The table below lists the maximum atomic spin moment and gap between filled and empty levels of 9 point defects in crystals that contain aluminium, all calculated with r2SCAN+rVV10 in the unnamed code. The atomic positions and cell shapes had already been relaxed with PBE before the present calculations.

| crystal | crystal structure | defect | max. spin moment of an atom (μB) | gap between filled and empty levels (eV) |
|---|---|---|---|---|
| LuYAl2O6 | Imm2 | Al vacancy, cell of 39 atoms | 0.5 | 0.000 |
| Cr4AlCuS8 | F-43m | Sn-doped, cell of 28 atoms | 2.8 | 0.000 |
| AlGa5As6 | R3 | As-on-Ga antisite (site 3 of 3), cell of 48 atoms | 0.0 | 0.216 |
| Al5AsP4 | R3m | Al vacancy (site 3 of 5), cell of 69 atoms | 0.3 | 0.267 |
| Al3As2P | Imm2 | P vacancy, cell of 29 atoms | 0.1 | 0.000 |
| YSc2Al2InN6 | P1 | 5.56% C | 0.4 | 0.898 |
| AlFe2BiO6 | R3 | Bi vacancy, cell of 39 atoms | 3.7 | 0.000 |
| Sc4AlInN6 | C2/m | Cd-doped, cell of 24 atoms | 0.2 | 0.028 |
| Al3Ga2InN6 | P1 | Fe-doped, cell of 36 atoms | 3.6 | 1.972 |

The largest maximum atomic spin moment in the table belongs to the Bi vacancy in AlFe2BiO6 (3.7 μB), the smallest to the As-on-Ga antisite in AlGa5As6 (0.0 μB). Knowing the maximum atomic spin moment of a crystal in this table tells us little about its gap between filled and empty levels. Averaged over the 3 crystals that contain arsenic, the maximum atomic spin moment is 0.1 μB. For the remaining crystals the mean is 1.9 μB.